# Table of volume per atom and density, elemental crystals

Below are 13 elemental crystals with their volume per atom and density. Each value was computed in VASP 6.6.1 at the revPBE level.

\begin{tabular}{lrrr}
\hline
crystal & structure & volume per atom (Å³) & density (g/cm³) \\
\hline
La & diamond & 38.16 & 6 \\
Pd & I4\_1/amd & 17.23 & 10 \\
Ga & P2\_1/m & 19.79 & 6 \\
Cs & bcc & 128.30 & 2 \\
Sr & bcc & 57.07 & 3 \\
Tc & fcc & 14.62 & 11 \\
Sb & diamond & 43.90 & 5 \\
Rh & diamond & 21.36 & 8 \\
Hf & bcc & 22.69 & 13 \\
Sb & R-3m & 32.82 & 6 \\
Cr & bcc & 11.71 & 7 \\
K & fcc & 80.09 & 1 \\
Nb & P6\_3/mmc & 18.89 & 8 \\
\hline
\end{tabular}

A larger volume per atom usually goes with a lower density in this table. The trend fails for Hf against Cr. Volume per atom: 22.69 Å³ and 11.71 Å³. Density: 13 g/cm³ and 7 g/cm³. The density of Hf is higher despite the larger volume per atom. Density equals mean atomic mass divided by volume per atom. Hf has more volume per atom than Cr. But its atoms are heavier on average, 178.49 u against 52.00 u. So Hf is denser. The volume per atom spans from 11.71 Å³ for Cr to 128.30 Å³ for Cs.